For 10 crystals of space group P2_1, the table gives the mean nearest-neighbour distance and lattice parameter b, as calculated with LDA in SIESTA 5.4.2.

| crystal | mean nearest-neighbour distance (Å) | b (Å) |
|---|---|---|
| FePdAs2Se2 | 2.3500 | 5.85 |
| Ga3AsPN | 2.1030 | 5.95 |
| CoNiGe2 | 2.3718 | 4.59 |
| CoPdGe2 | 2.3924 | 4.72 |
| CoNiSi2 | 2.3049 | 4.39 |
| CoPtGe2 | 2.3893 | 4.55 |
| ZrHfO4 | 2.0624 | 5.17 |
| MgCd2Se2S | 2.4963 | 6.81 |
| HfWO4 | 2.0303 | 4.96 |
| HfMoO4 | 2.0256 | 5.00 |

Range of the mean nearest-neighbour distance: from 2.0256 Å for HfMoO4 to 2.4963 Å for MgCd2Se2S. No clear link between mean nearest-neighbour distance and lattice parameter b is visible here. In the series CoNiGe2 2.3718 Å, CoPdGe2 2.3924 Å, CoPtGe2 2.3893 Å, one element moves down its group, but the mean nearest-neighbour distance neither rises nor falls throughout.